Listed here are 10 crystals that contain lithium together with their net spin moment per atom, density and mean nearest-neighbour distance. The values come from PBEsol calculations run in VASP. The mean atomic mass is not a result of the calculations. It follows directly from the formula.

| crystal | structure | net moment per atom (μB) | mean atomic mass (u) | density (g/cm³) | mean nearest-neighbour distance (Å) |
|---|---|---|---|---|---|
| Li2EuAg3 | Cmmm | 1.20 | 81.6 | 7.0 | 2.7740 |
| Li2Mn3Te4 | Cm | 1.59 | 76.6 | 5.0 | 2.7052 |
| Li6CoAs2 | P-62m | 0.06 | 27.8 | 3.2 | 2.6335 |
| LiCrSeS | Cm | 0.00 | 42.5 | 4.4 | 2.4583 |
| LiTiCrO4 | Imma | 0.00 | 24.4 | 4.0 | 1.9522 |
| Li2CoNiO4 | C2/m | 0.12 | 24.4 | 5.0 | 1.9360 |
| Li2Ni3SbO8 | R-3m | 0.21 | 31.4 | 5.2 | 1.9247 |
| LiMn3CrO8 | P-1 | 0.00 | 27.1 | 4.2 | 1.9193 |
| Li2AlFeO4 | Pmn2_1 | 0.62 | 20.1 | 3.2 | 1.8358 |
| Li2FeSiO4 | I-42m | 0.00 | 20.2 | 3.3 | 1.7693 |

As a rule, the density is higher where the mean atomic mass is higher, though the trend is not strict. For Li6CoAs2 and LiTiCrO4, the relation is reversed. The mean atomic mass of Li6CoAs2 is higher (27.8 u against 24.4 u), but its density is lower (3.2 g/cm³ against 4.0 g/cm³). Even with heavier atoms, Li6CoAs2 ends up less dense than LiTiCrO4. Each atom of Li6CoAs2 occupies 14.3 Å³, while each atom of LiTiCrO4 occupies 10.0 Å³, and density is mean atomic mass over volume per atom.